## Mean nearest-neighbour distance and density of crystals of space group P-6m2: calculated values

For each of 8 crystals of space group P-6m2, the table gives the mean nearest-neighbour distance and density as calculated with r2SCAN in the unnamed plane-wave code.

```
crystal,mean nearest-neighbour distance (Å),density (g/cm³)
KMg7,3.221,1.649
CaLiGa,2.927,2.777
AgAu2Pt,2.841,17.236
Rh9Mo,2.670,12.188
Al2CuAg,2.620,6.296
GaCu6Sn,2.580,9.012
AlInAs2,2.547,4.848
YSc2AlO6,2.017,4.082
```

At the top of the density range is AgAu2Pt with 17.236 g/cm³, and at the bottom is KMg7 with 1.649 g/cm³. There is no clear trend linking the mean nearest-neighbour distance to the density in these results.